Band gaps of crystals of space group Cm

Using GPAW with HSE06@PBE, we computed the band gaps of 13 crystals of space group Cm, and the table reports the results. Relaxation of the crystal structures had been carried out earlier, with PBE. The column for the mean atomic mass is derived from the formula rather than from the calculations.

| crystal | mean atomic mass (u) | band gap (eV) |
|---|---|---|
| Li2TaNbO6 | 38.37 | 4.70 |
| TaNbO5 | 50.55 | 4.69 |
| Al2InBN4 | 29.45 | 2.85 |
| Mg2Zn3Te4S | 78.72 | 2.31 |
| AlIn2N3 | 49.77 | 1.58 |
| YGaIn2N4 | 55.54 | 1.29 |
| Y2InBN4 | 44.93 | 1.14 |
| Cd3HgSe2S2 | 94.99 | 1.08 |
| Al2Ga3Sb2As2P | 68.75 | 0.97 |
| Si7GeSn2 | 50.66 | 0.86 |
| Al2Ga2Sb3As | 79.20 | 0.79 |
| Al2GaInSb4 | 90.69 | 0.74 |
| MgSn3PbTe2Se3 | 107.97 | 0.56 |

The band gap ranges from 0.56 eV for MgSn3PbTe2Se3 to 4.70 eV for Li2TaNbO6. A higher mean atomic mass is mostly accompanied by a smaller band gap in this set, though not in every case. Mg2Zn3Te4S runs against this trend. Its mean atomic mass is higher than that of Y2InBN4 (78.72 u against 44.93 u), yet its band gap is larger (2.31 eV against 1.14 eV). The same kind of deviation appears for Cd3HgSe2S2 relative to Si7GeSn2, since Cd3HgSe2S2 combines a higher mean atomic mass (94.99 u, compared with 50.66 u) with a larger band gap (1.08 eV, compared with 0.86 eV). Averaged over the 3 crystals that contain antimony, the band gap is 0.83 eV. For the remaining crystals, the average is 2.11 eV.